Here you find calculated band gap, density and mean nearest-neighbour distance for 12 crystals that contain oxygen. The method is MS-B86bl, and the program is VASP 6.6.1.

```
crystal                    band gap (eV)  density (g/cm³)  mean nearest-neighbour distance (Å)
MgHg2O3 (P3m1)                       0.0             8.23                                 2.10
Ba2IrO4 (I4/mmm)                     0.0             8.06                                 2.23
WO3 (ReO3 type)                      0.7             6.88                                 1.91
SnO2 (rutile)                        1.1             6.71                                 2.08
BaNbO3 (cubic perovskite)            0.0             6.63                                 2.23
WO3 (P6/mmm)                         0.7             6.30                                 1.91
TiSnO4 (I4_1md)                      2.1             5.51                                 1.99
MgZn2O3 (P3m1)                       1.4             4.58                                 1.99
Y6Al2O (Fm-3m)                       0.0             4.51                                 2.60
YAlCO (P6_3mc)                       1.6             4.41                                 2.01
SiGe6O8 (F-43m)                      2.8             3.89                                 1.83
SiO2 (C222_1)                        6.2             2.08                                 1.62
```

Crystals with a larger band gap tend to have a lower density. Not all crystals follow it. SnO2 has a larger band gap than Y6Al2O, 1.1 eV versus 0.0 eV. Its density, however, is higher: 6.71 g/cm³ versus 4.51 g/cm³. SiO2 has the lowest density of all entries. MgHg2O3 has the highest density.